Calculated values of the volume per atom, density and band gap follow for 9 crystals of space group I4/mcm. The method is AM05, and the program is SIESTA 5.4.2. Unlike the other columns, the mean atomic mass is fixed by the chemical formula.

| crystal | mean atomic mass (u) | volume per atom (Å³) | density (g/cm³) | band gap (eV) |
|---|---|---|---|---|
| AuPb2 | 203.8 | 25.7 | 13.18 | 0.00 |
| Cd2Au | 140.6 | 20.3 | 11.49 | 0.00 |
| BaZrO3 | 55.3 | 14.7 | 6.23 | 3.08 |
| Mo5Si3 | 70.5 | 14.0 | 8.34 | 0.00 |
| SrZrO3 | 45.4 | 13.8 | 5.44 | 3.58 |
| ZnSnO3 | 46.4 | 11.9 | 6.45 | 0.36 |
| SrTiO3 | 36.7 | 11.9 | 5.12 | 1.86 |
| V5SiB2 | 38.1 | 10.9 | 5.77 | 0.00 |
| LaAlO3 | 42.8 | 10.9 | 6.54 | 3.47 |

- The mean atomic mass and the density tend to rise together.
- Compare BaZrO3 with LaAlO3: the mean atomic mass is 55.3 u and 42.8 u, so BaZrO3 has the higher mean atomic mass. The density of BaZrO3 (6.23 g/cm³) is nevertheless lower than that of LaAlO3 (6.54 g/cm³).
- Density equals mean atomic mass over volume per atom. For BaZrO3 the mean atomic mass is larger than for LaAlO3, but the volume per atom is also larger, 14.7 Å³ against 10.9 Å³, and by a greater factor. Hence BaZrO3 is the less dense crystal.
- Mean density: 5.96 g/cm³ for the 5 crystals that contain oxygen, 9.70 g/cm³ for the rest.